In the table below are the band gaps of 12 crystals that contain selenium. These values were not taken from elsewhere but calculated by us with PW91 in FLEUR. Before these calculations, the crystal structures had been relaxed with PBEsol. No calculation stands behind the mean atomic mass, which we obtained from the formula of each crystal.

```
crystal     structure  mean atomic mass (u)  band gap (eV)
Cd2TeSe        P4/mmm                 107.8           0.00
Zn4Te3Se        Pm-3m                  90.4           0.00
Hf2Sn2SeS7         P1                  74.8           0.27
Pb5Se2S3         R-3m                 129.0           0.27
Cd2HgSeS2        Imm2                  94.8           0.28
NaLiCu2Se2       P4mm                  52.5           0.37
MgGaSe2I         P2/m                  75.8           0.44
MgInSe2I         P2/m                  84.8           0.57
CdSe         wurtzite                  95.7           0.62
MgAlSe2I         P2/m                  67.2           1.12
MgSe        NiAs type                  51.6           2.46
Ca2SeS          P-6m2                  47.8           2.54
```

For the series MgAlSe2I 1.12 eV, MgGaSe2I 0.44 eV, MgInSe2I 0.57 eV, in which one element is exchanged for heavier members of its group, the band gap changes direction along the way. As the mean atomic mass becomes higher, the band gap generally becomes smaller, though a few crystals may depart from this pattern.

Against this trend, CdSe combines a higher mean atomic mass than Hf2Sn2SeS7 (95.7 u versus 74.8 u) with a band gap that is larger (0.62 eV versus 0.27 eV). The band gap of NaLiCu2Se2 and of MgSe differs clearly (0.37 eV and 2.46 eV) even though their mean atomic mass is nearly identical (52.5 u and 51.6 u). The band gaps obtained with PW91 generally fall short of measured values.